Listed below are band gap, density, formation energy and mean nearest-neighbour distance of 10 crystals that contain lutetium. Every value was calculated with r2SCAN using VASP.

| crystal | band gap (eV) | density (g/cm³) | formation energy (eV/atom) | mean nearest-neighbour distance (Å) |
|---|---|---|---|---|
| LuAgSi (P-62m) | 0.0 | 9.096 | −0.597 | 2.73 |
| Lu2Pd2Si (P4/mbm) | 0.0 | 10.098 | −0.790 | 2.73 |
| Lu2GaInSe6 (P-3m1) | 0.0 | 5.974 | −1.044 | 2.73 |
| LuCuO3 (cubic perovskite) | 0.0 | 9.186 | −1.967 | 2.02 |
| Cs3LuBr6 (Fm-3m) | 4.8 | 3.836 | −2.175 | 3.12 |
| LuGaO3 (cubic perovskite) | 3.5 | 8.991 | −2.633 | 2.05 |
| Lu3InO6 (Pm) | 2.6 | 8.690 | −3.280 | 2.15 |
| KLuZr2O6 (Pmm2) | 4.2 | 5.567 | −3.421 | 2.10 |
| LuTaO4 (Pc) | 4.1 | 9.527 | −3.521 | 1.96 |
| La3LuO6 (Cm) | 4.3 | 7.354 | −3.742 | 2.31 |

For the 6 crystals that contain oxygen, the mean band gap comes to 3.1 eV. The other crystals give a mean of 1.2 eV. In most cases, the band gap is smaller where the formation energy is higher. Cs3LuBr6 runs against this: its formation energy is higher than that of LuTaO4 (−2.175 eV/atom against −3.521 eV/atom), yet its band gap, 4.8 eV, is larger than the 4.1 eV of LuTaO4.